**Computed density and mean nearest-neighbour distance of selected crystals of space group Pmm2 that contain phosphorus**

Table contents: density and mean nearest-neighbour distance of 8 crystals of space group Pmm2 that contain phosphorus, from PET-OMat-S calculations performed with UPET.

```json
[
  {"crystal": "Al4AsP3", "density (g/cm³)": 2.7, "mean nearest-neighbour distance (Å)": 2.395},
  {"crystal": "Al2In4As3P3", "density (g/cm³)": 4.4, "mean nearest-neighbour distance (Å)": 2.526},
  {"crystal": "ZnIn2SnP4", "density (g/cm³)": 4.5, "mean nearest-neighbour distance (Å)": 2.483},
  {"crystal": "AlGa3P4", "density (g/cm³)": 3.6, "mean nearest-neighbour distance (Å)": 2.382},
  {"crystal": "AlGaIn2AsP3", "density (g/cm³)": 4.2, "mean nearest-neighbour distance (Å)": 2.459},
  {"crystal": "GaInSbP", "density (g/cm³)": 5.0, "mean nearest-neighbour distance (Å)": 2.559},
  {"crystal": "GaInAsP", "density (g/cm³)": 4.8, "mean nearest-neighbour distance (Å)": 2.487},
  {"crystal": "GaInBiP", "density (g/cm³)": 5.9, "mean nearest-neighbour distance (Å)": 2.579}
]
```

- The mean nearest-neighbour distance of GaInBiP, 2.579 Å, is the maximum of the set. The minimum, 2.382 Å, belongs to AlGa3P4.
- A higher density is mostly accompanied by a larger mean nearest-neighbour distance.
- ZnIn2SnP4 deviates from this trend: its density (4.5 g/cm³) exceeds that of Al2In4As3P3 (4.4 g/cm³), yet its mean nearest-neighbour distance (2.483 Å) is smaller than that of Al2In4As3P3 (2.526 Å).
- Moving down the group, the mean nearest-neighbour distance grows without interruption (GaInAsP 2.487 Å, GaInSbP 2.559 Å, GaInBiP 2.579 Å).